This table covers 11 point defects in crystals that contain oxygen. For each of them it gives the maximum shift of a host atom and outward shift of the neighbours. The values come from PET-OMat-S calculations run in UPET 0.3.1.

| crystal | crystal structure | defect | max. shift of a host atom (Å) | mean outward shift of neighbours (Å) |
|---|---|---|---|---|
| YClO | P4/nmm | Cl vacancy, cell of 23 atoms | 0.2 | −0.050 |
| MgZn5Cd2O8 | P3m1 | Mg-on-Zn antisite (site 5 of 5), cell of 48 atoms | 0.0 | −0.014 |
| WO3 | ReO3 type | W vacancy, cell of 31 atoms | 0.0 | 0.021 |
| Sc2AsPO8 | I-4m2 | Sc vacancy (site 1 of 2), cell of 35 atoms | 0.1 | 0.105 |
| BaSnO3 | cubic perovskite | Ba vacancy, cell of 39 atoms | 0.1 | 0.120 |
| NaTiO2 | R-3m | Na-on-Ti antisite, cell of 28 atoms | 0.2 | 0.169 |
| NbFeO4 | Cmmm | Nb vacancy, cell of 35 atoms | 0.3 | 0.175 |
| Al2SiO5 | Cmcm | Al vacancy, cell of 47 atoms | 0.4 | 0.204 |
| NaCoO2 | R-3m | Co vacancy, cell of 27 atoms | 0.2 | 0.218 |
| Cu7AgO4 | C2/m | Ag-on-Cu antisite (site 4 of 4), cell of 36 atoms | 0.2 | 0.242 |
| La2ZnNiO6 | R-3 | La-on-Ni antisite, cell of 40 atoms | 0.5 | 0.282 |

The table shows a tendency. A larger outward shift of the neighbours usually comes with a larger maximum shift of a host atom. The Sc vacancy in Sc2AsPO8 and the Cl vacancy in YClO go against this tendency. The Sc vacancy in Sc2AsPO8 has the larger outward shift of the neighbours, 0.105 Å against −0.050 Å. Yet its maximum shift of a host atom is smaller, 0.1 Å against 0.2 Å. Sorted by outward shift of the neighbours, the table starts with the Cl vacancy in YClO at −0.050 Å. It ends with the La-on-Ni antisite in La2ZnNiO6 at 0.282 Å.